### Table of maximum atomic spin moment and formation energy for crystals that contain oxygen

The values in the following table are maximum atomic spin moment and formation energy for 18 crystals that contain oxygen, all computed with PBE+U in VASP.

\begin{tabular}{lrrr}
\hline
crystal & structure & max. spin moment of an atom (μB) & formation energy (eV/atom) \\
\hline
CaFe4O7 & C2/c & 4.21 & -1.97 \\
Na6MnO4 & P6\_3mc & 4.47 & -1.56 \\
VFeOF5 & P3\_1 & 4.42 & -2.77 \\
Ta2CrO6 & P4\_2/mnm & 3.69 & -3.05 \\
K2Ta4V2O13 & C2/m & 2.62 & -2.98 \\
LiMnAsO4 & Pnma & 4.64 & -2.08 \\
LaTlFeO4 & Cmme & 4.16 & -2.18 \\
CdNi2O4 & I4\_1/amd & 1.29 & -1.10 \\
FeCu2OF5 & P3\_1 & 4.30 & -1.91 \\
Sr3Fe2MoO9 & C2/m & 4.25 & -2.54 \\
Rb2NiGe2O6 & C222\_1 & 1.78 & -1.96 \\
VFeO3F & Cmc2\_1 & 4.27 & -2.26 \\
MgCo7O8 & Cm & 2.65 & -1.51 \\
LiTi2Fe6O13 & P1 & 4.33 & -2.18 \\
RbCrAsO4 & P-1 & 3.75 & -1.97 \\
V2Ga2Bi2O9 & Pbam & 1.86 & -2.16 \\
Li4Fe3SbO8 & C2/m & 4.27 & -1.96 \\
Li6Mn5O12 & C2 & 3.77 & -2.11 \\
\hline
\end{tabular}

The highest formation energy in the table belongs to CdNi2O4 (-1.10 eV/atom), the lowest to Ta2CrO6 (-3.05 eV/atom). Knowing the formation energy of a crystal here says little about its maximum atomic spin moment.